Using PBE in VASP, we obtain the density of states near the Fermi level, substitution energy and change in volume per atom of 10 point defects in crystals that contain iridium. The table below lists the results.

```
crystal	crystal structure	defect	DOS within 0.4 eV of the Fermi level (states/eV per atom)	substitution energy (eV)	change in volume (%)
IrWO4	Cmmm	Ta-doped, cell of 24 atoms	0.275	-2.657	0.6
IrTeSe	R3	P-doped, cell of 24 atoms	0.606	-0.615	-2.2
Ir3WO8	Immm	Bi-doped, cell of 24 atoms	0.418	-0.502	4.6
HfIr3	Cu3Au type	Pt-doped, cell of 32 atoms	0.695	-0.422	0.1
LaIn5Ir	P4/mmm	Hg-doped, cell of 28 atoms	0.377	0.060	-0.2
PtIr3	Cmmm	Ag-doped, cell of 32 atoms	1.220	1.083	0.3
ScIr2	cubic Laves	Mg-doped, cell of 24 atoms	0.790	1.496	-0.1
IrO2	P4_2/mnm	N-doped, cell of 24 atoms	0.468	1.792	0.0
PtIrO4	P-42_1m	N-doped, cell of 24 atoms	0.516	1.871	-0.1
AlIr	P3m1	Cd-doped, −3% biaxial strain in the (0001) plane, cell of 32 atoms	0.554	2.269	1.2
```

Across the table, the change in volume per atom gives no clear indication of the density of states near the Fermi level. The change in volume per atom is largest for Bi-doped Ir3WO8, at 4.6 %, and smallest for P-doped IrTeSe, at -2.2 %.

Only neutral defects appear, and the reference for exchanged atoms is the pure elements.